**Densities of states at the Fermi level of crystals of three elements**

Below are the densities of states at the Fermi level of 6 crystals of three elements. The calculations used vdW-DF-C09 as implemented in SIESTA 5.4.2. All structures had been relaxed beforehand with PBE. The mean atomic mass is not a calculated result. It follows directly from the formula.

| crystal | DOS at the Fermi level (states/eV per atom) | mean atomic mass (u) |
|---|---|---|
| ScCd3Ag4 (Im-3m) | 0.5 | 102 |
| Mn6PtIr (P-6m2) | 0.8 | 90 |
| Mg3ScAg4 (Im-3m) | 0.6 | 69 |
| ScNbC2 (R-3m) | 0.2 | 40 |
| ScZn3Ag4 (Im-3m) | 0.5 | 84 |
| La3ScAg4 (Im-3m) | 0.9 | 112 |

La3ScAg4 has the highest density of states at the Fermi level in the table, 0.9 states/eV per atom, and ScNbC2 has the lowest density of states at the Fermi level, 0.2 states/eV per atom. The mean atomic mass and the density of states at the Fermi level tend to rise together: a higher mean atomic mass usually comes with a higher density of states at the Fermi level. ScCd3Ag4 and Mg3ScAg4 go against this tendency. ScCd3Ag4 has the higher mean atomic mass (102 u against 69 u), yet its density of states at the Fermi level is lower: 0.5 states/eV per atom against 0.6 states/eV per atom.